For 9 crystals that contain zinc we calculated the effective hole mass and band gap with PBE, using VASP 6.6.1, and the results are collected in the following table. Unlike the other columns, the mean atomic mass is not calculated here but taken from the formula.

\begin{tabular}{lrrr}
\hline
crystal & hole mass (mₑ) & band gap (eV) & mean atomic mass (u) \\
\hline
ZnPbSe2 (P3m1) & 0.49 & 0.75 & 108 \\
HfZnTl2S4 (C2/m) & 0.60 & 1.05 & 98 \\
Zn3CdTe3S (Pm) & 0.22 & 0.71 & 90 \\
Mg3Zn4CdSe8 (P3m1) & 0.33 & 1.35 & 67 \\
LiZnSb (P6\_3mc) & 0.16 & 0.40 & 65 \\
MgZn5Se3S3 (P3m1) & 0.38 & 1.42 & 57 \\
LiZnAs (half-Heusler) & 0.10 & 0.53 & 49 \\
CaZn2P2 (P-3m1) & 0.22 & 0.87 & 47 \\
MnZn6O8 (Fm-3m) & 0.93 & 1.14 & 38 \\
\hline
\end{tabular}

As a rule of thumb for this table, the band gap is larger in crystals whose effective hole mass is larger. Not every pair fits. ZnPbSe2 has an effective hole mass of 0.49 mₑ and Mg3Zn4CdSe8 one of 0.33 mₑ, so the effective hole mass of ZnPbSe2 is larger, but the band gap of ZnPbSe2 is smaller: 0.75 eV, compared with 1.35 eV for Mg3Zn4CdSe8.